# Results for work function and surface energy of films that contain gold

Calculated values of the work function and surface energy are reported here for 8 films that contain gold. All calculations were carried out in Quantum ESPRESSO 7.5 at the PBE level.

```
crystal,crystal structure,film,work function (eV),surface energy (J/m²)
AuPt3(111),Cu3Au type,9.3 Å,5.6,1.23
Al2Au(110),antifluorite,6.4 Å,4.5,1.12
CoAuSi4(11-20),R-3m,7.8 Å,4.9,1.01
Ag3Au(11-20),R-3m,8.8 Å,4.4,0.89
CuAuSn2(11-20),P-3m1,6.5 Å,4.3,0.72
Au3Bi(100),Pmmn,4.6 Å,5.1,0.67
InAu2SnSb2(11-20),R3m,7.3 Å,4.3,0.35
NiAuSn8(010),C222,17.5 Å,4.0,0.33
```

The smallest work function was calculated for NiAuSn8(010) and the largest for AuPt3(111), with values of 4.0 eV and 5.6 eV respectively. Where the work function is larger, the surface energy is mostly higher too. One exception is given by Au3Bi(100), whose work function (5.1 eV) is larger than that of Al2Au(110) (4.5 eV) while its surface energy (0.67 J/m²) is lower than that of Al2Au(110) (1.12 J/m²). The 3 crystals that contain tin have a mean work function of 4.2 eV. For the others, the mean is 4.9 eV.